# Computed lattice parameter a and elastic constant C44 for a set of crystals of space group I4/mmm that contain tin

For 7 crystals of space group I4/mmm that contain tin, the table gives the lattice parameter a and elastic constant C44 as calculated with PBEsol. The calculations were run in the unnamed code. The mean atomic mass is taken from the formula of each crystal and does not come from the calculations.

| crystal | mean atomic mass (u) | a (Å) | C44 (GPa) |
|---|---|---|---|
| SnPb4Se5 | 134.2 | 4.29 | 17 |
| NiAuSn | 124.8 | 4.03 | 18 |
| AgPdSn | 111.0 | 3.88 | 38 |
| Nb4Sn3 | 104.0 | 3.57 | 80 |
| CuPdSn | 96.2 | 3.82 | 44 |
| Sc2FeGe2Sn4 | 85.1 | 4.42 | 24 |
| Cu2Sn | 81.9 | 3.39 | 53 |

As a general tendency, the elastic constant C44 and the lattice parameter a move in opposite directions: crystals whose elastic constant C44 is higher usually have a smaller lattice parameter a. Cu2Sn and Nb4Sn3 are one counterexample. The elastic constant C44 of Nb4Sn3 (80 GPa) is higher than that of Cu2Sn (53 GPa), but the lattice parameter a of Nb4Sn3 (3.57 Å) is larger than that of Cu2Sn (3.39 Å). The highest elastic constant C44 in the table belongs to Nb4Sn3 (80 GPa), and the lowest to SnPb4Se5 (17 GPa).